## Calculated band gaps of crystals of space group C2/c

For 10 crystals of space group C2/c, we calculated the band gaps with HSE06@PBE, using GPAW 26.7.0, and the results are collected in the table below. Before these calculations, the structures had been relaxed with PBEsol. Unlike the other columns, the mean atomic mass comes from the formula rather than from the calculations.

```
crystal    mean atomic mass (u)  band gap (eV)
CsSbO2                     71.7          3.439
Ag2GeO2                    64.1          2.034
RbSbO2                     59.8          3.192
In2O3                      55.5          2.553
LaNbO4                     49.3          5.591
KSbO2                      48.2          2.868
Nb2O5                      38.0          4.556
ZnGeO3                     37.2          3.845
SrC2N2O2                   24.5          6.650
NaAlSi2O6                  20.2          7.320
```

- As a rule, though not without exceptions, a higher mean atomic mass goes along with a smaller band gap in this set.
- Compare CsSbO2 with In2O3. The mean atomic mass is higher for CsSbO2 (71.7 u against 55.5 u), but the band gap of CsSbO2 is larger (3.439 eV against 2.553 eV).
- Along KSbO2 2.868 eV, RbSbO2 3.192 eV, CsSbO2 3.439 eV, a series in which a single element moves down its group, the band gap increases step by step.
- Among these crystals, NaAlSi2O6 has the largest band gap at 7.320 eV, while Ag2GeO2 has the smallest at 2.034 eV.